# Density of states near the Fermi level and maximum atomic spin moment of point defects in crystals that contain nickel

The following table gives calculated density of states near the Fermi level and maximum atomic spin moment for 7 point defects in crystals that contain nickel. The calculations used BEEF-vdW and were carried out in VASP. Structural relaxation was done separately, with r2SCAN, ahead of the calculations reported here.

| crystal | crystal structure | defect | DOS within 0.4 eV of the Fermi level (states/eV per atom) | max. spin moment of an atom (μB) |
|---|---|---|---|---|
| FeNiPt2 | P4/mmm | Co-doped, cell of 32 atoms | 0.96 | 3.1 |
| MnNi3 | Cu3Au type | Pt-doped, cell of 32 atoms | 1.05 | 3.3 |
| Al6Co3NiRu2 | Pmmm | C interstitial, cell of 25 atoms | 0.43 | 0.4 |
| CoNi9Pd2 | P4/mmm | Pd vacancy, cell of 47 atoms | 1.41 | 1.8 |
| FeNi3 | Cu3Au type | Au-doped, cell of 32 atoms | 0.91 | 2.9 |
| Ni3Pt | Cu3Au type | Cu-doped, cell of 32 atoms | 1.45 | 0.7 |
| Ni8Ge | I4/mmm | H interstitial, cell of 28 atoms | 1.31 | 0.4 |

Knowing the maximum atomic spin moment of a crystal in this set does not tell you much about its density of states near the Fermi level.